**Values of volume per atom and density for crystals of two elements**

The volume per atom and density shown here for 15 crystals of two elements come from PBE calculations run in Quantum ESPRESSO.

```
crystal	structure	volume per atom (Å³)	density (g/cm³)
SnI2	rutile	45.55	4.53
SrPb	Cmcm	37.32	6.56
AsTe	rock salt	26.18	6.42
Sc2Pb	P6_3/mmc	23.67	6.95
ZnSe	P6_3mc	23.50	5.10
Zn3In2	R-3m	21.34	6.63
Pd2Pb	P6_3/mmc	19.36	12.01
CaZn5	F-43m	17.88	5.68
InRh	CsCl type	16.90	10.70
TiPd	CsCl type	16.01	8.00
NbP	I4_1md	15.99	6.43
AgPd3	Cu3Au type	15.88	11.16
CrSi2	fluorite	15.28	3.92
PdIr	P-6m2	14.93	16.60
CoSi	NiAs type	12.40	5.83
```

The highest density in the table belongs to PdIr, at 16.60 g/cm³, and the lowest density belongs to CrSi2, at 3.92 g/cm³. There is no clear connection between the density and the volume per atom for these crystals. The density follows from two numbers: the mean atomic mass and the volume per atom. Divide the first (in u) by the second (in Å³) and multiply by 1.6605 to get g/cm³. For the 4 crystals that contain palladium, the mean density comes to 11.94 g/cm³. The remaining crystals average 6.25 g/cm³. With a density of 6.56 g/cm³ for SrPb and 6.63 g/cm³ for Zn3In2, the two are almost level, yet their values of volume per atom differ clearly, at 37.32 Å³ and 21.34 Å³. PBE usually gives volumes slightly larger than measured, so the densities come out slightly too low.